Crystals of space group Cmm2: density and volume per atom

Using PBE in Quantum ESPRESSO, we calculated the density and volume per atom of 11 crystals of space group Cmm2, and the results are listed below. Unlike the other columns, the mean atomic mass comes straight from the formula rather than from the calculations.

| crystal | density (g/cm³) | mean atomic mass (u) | volume per atom (Å³) |
|---|---|---|---|
| Hf2TiSiO8 | 7.04 | 46.7 | 11.03 |
| Nb2RuWO8 | 7.21 | 49.9 | 11.49 |
| Zr2HfTiO8 | 6.02 | 44.7 | 12.34 |
| WMoO6 | 5.43 | 47.0 | 14.35 |
| ReMo | 15.21 | 141.1 | 15.41 |
| SrCaZn5Ni5 | 6.50 | 62.3 | 15.93 |
| Al3GaAs2N2 | 4.18 | 41.1 | 16.32 |
| GaIn3As2N2 | 5.95 | 74.0 | 20.67 |
| TaCu3Se2S2 | 5.53 | 74.2 | 22.28 |
| Si5GePb2 | 5.13 | 78.4 | 25.40 |
| AlIn2BSb2As2 | 5.18 | 82.6 | 26.46 |

There is a general tendency for the volume per atom to be smaller in crystals whose density is higher. Exceptions exist. For ReMo, the density is 15.21 g/cm³ and the volume per atom 15.41 Å³, for Hf2TiSiO8 they are 7.04 g/cm³ and 11.03 Å³, so the density of ReMo is higher while its volume per atom is larger. ReMo has the larger volume per atom, yet it is denser than Hf2TiSiO8. Its atoms are heavier on average, 141.1 u compared with 46.7 u, and that fully accounts for the result, because density is mean atomic mass over volume per atom. Likewise, the density of SrCaZn5Ni5 (6.50 g/cm³) is higher than that of WMoO6 (5.43 g/cm³), yet the volume per atom of SrCaZn5Ni5 is larger, at 15.93 Å³ against 14.35 Å³. Comparing SrCaZn5Ni5 and WMoO6, SrCaZn5Ni5 needs more volume per atom but still ends up denser. The heavier atoms of SrCaZn5Ni5 (62.3 u on average, versus 47.0 u) are what does it, since density is mean atomic mass divided by volume per atom. Of the crystals listed, 4 contain oxygen. Their mean volume per atom is 12.30 Å³, while the others have a mean of 20.35 Å³. The density of WMoO6 is 5.43 g/cm³, almost the same as the 5.53 g/cm³ of TaCu3Se2S2. Their volume per atom values are clearly apart, though, at 14.35 Å³ and 22.28 Å³. Of all entries, AlIn2BSb2As2 has the largest volume per atom at 26.46 Å³, and Hf2TiSiO8 has the smallest volume per atom at 11.03 Å³.

As is usual for PBE, volumes run slightly large and densities therefore slightly low.